Here you find 20 crystals that contain arsenic with their density and mean nearest-neighbour distance, all calculated with GFN1-xTB using tblite 0.8.0.

| crystal | structure | density (g/cm³) | mean nearest-neighbour distance (Å) |
|---|---|---|---|
| B2AsN | Cmm2 | 3.4 | 1.59 |
| Al6AsP5 | P31m | 2.5 | 2.40 |
| Al6SbAs2P3 | C2 | 3.3 | 2.40 |
| Al3InAs2P2 | Fmm2 | 3.8 | 2.40 |
| Al4InAs3P2 | R3m | 3.8 | 2.41 |
| GaAl3As4 | Pmm2 | 4.2 | 2.42 |
| Al4In2As3P3 | P3m1 | 4.0 | 2.43 |
| AlGa3As3P | Amm2 | 4.4 | 2.43 |
| Al2In3AsP4 | Cm | 4.1 | 2.44 |
| Ga5InAs3P3 | Cm | 4.6 | 2.45 |
| Ga3AlAs4 | Amm2 | 4.8 | 2.46 |
| Al2In2As3P | R3m | 4.7 | 2.46 |
| GaInAsP | Pmn2_1 | 4.9 | 2.46 |
| Ga4As3P | P-43m | 4.7 | 2.47 |
| AlGa7As8 | Pm | 4.9 | 2.47 |
| Ga5InAs5P | P3m1 | 5.0 | 2.48 |
| Ga3AsP2 | P4mm | 4.9 | 2.53 |
| In4As3P | I2_12_12_1 | 5.4 | 2.61 |
| In5SbAs2P2 | I-4m2 | 5.3 | 2.62 |
| In7Sb2As5 | R3m | 5.6 | 2.67 |

Crystals with a larger mean nearest-neighbour distance mostly have a higher density as well. Among the exceptions I count Ga4As3P and GaInAsP. Here the crystal with the larger mean nearest-neighbour distance, Ga4As3P (2.47 Å against 2.46 Å), has the lower density (4.7 g/cm³ against 4.9 g/cm³). Al6AsP5 and B2AsN likewise go against the trend. I get 2.40 Å and 1.59 Å for the mean nearest-neighbour distance of Al6AsP5 and B2AsN, so Al6AsP5 has the larger mean nearest-neighbour distance. Its density, however, is lower: 2.5 g/cm³ for Al6AsP5 and 3.4 g/cm³ for B2AsN.